## Calculated values of band gap and mean nearest-neighbour distance across crystals that contain oxygen

For 10 crystals that contain oxygen, we calculated the band gap and mean nearest-neighbour distance with PBEsol, using Quantum ESPRESSO, and the results are collected in the table below.

| crystal | structure | band gap (eV) | mean nearest-neighbour distance (Å) |
|---|---|---|---|
| Ba2Ni2S2OF2 | I4/mmm | 0.0 | 2.36 |
| Na2PtO2 | Immm | 1.5 | 2.16 |
| Ba3CaNb2O9 | P6_3/mmc | 3.2 | 2.15 |
| LiTaO3 | cubic perovskite | 2.3 | 2.13 |
| BaHf3O6 | R32 | 0.0 | 2.10 |
| ZrTiO4 | Pmmm | 2.0 | 2.00 |
| Ga2InCuO4 | P-6m2 | 0.0 | 1.97 |
| Ti3VO8 | C2/m | 0.0 | 1.92 |
| W2MoO9 | P-3m1 | 0.3 | 1.89 |
| As2O3 | Pccn | 2.9 | 1.85 |

The band gap does not follow the mean nearest-neighbour distance in any evident way across this set.